Computed values for crystals of space group P-3m1 that contain nitrogen: lattice parameter a and formation energy

Calculated lattice parameter a and formation energy are given for 8 crystals of space group P-3m1 that contain nitrogen. The calculations were done with PBEsol in SIESTA.

\begin{tabular}{lrr}
\hline
crystal & a (Å) & formation energy (eV/atom) \\
\hline
Sc2ZrN3 & 3.1835 & -2.327 \\
TiNbN2 & 2.9184 & -1.630 \\
Zr3HfMo2N6 & 3.0122 & -1.428 \\
NbMoN2 & 2.8736 & -1.133 \\
Nb2CN & 3.0227 & -1.089 \\
Nb8Al2C3N3 & 3.0965 & -0.917 \\
WMo3N4 & 2.8383 & -0.763 \\
YIn2N3 & 3.3886 & -0.755 \\
\hline
\end{tabular}

- Of all entries, the lattice parameter a of YIn2N3 is largest (3.3886 Å). That of WMo3N4 is smallest (2.8383 Å).
- Between formation energy and lattice parameter a, no clear connection appears in this table.
- Averaged over the 3 crystals that contain molybdenum, the lattice parameter a is 2.9080 Å. Averaged over the others, it is 3.1219 Å.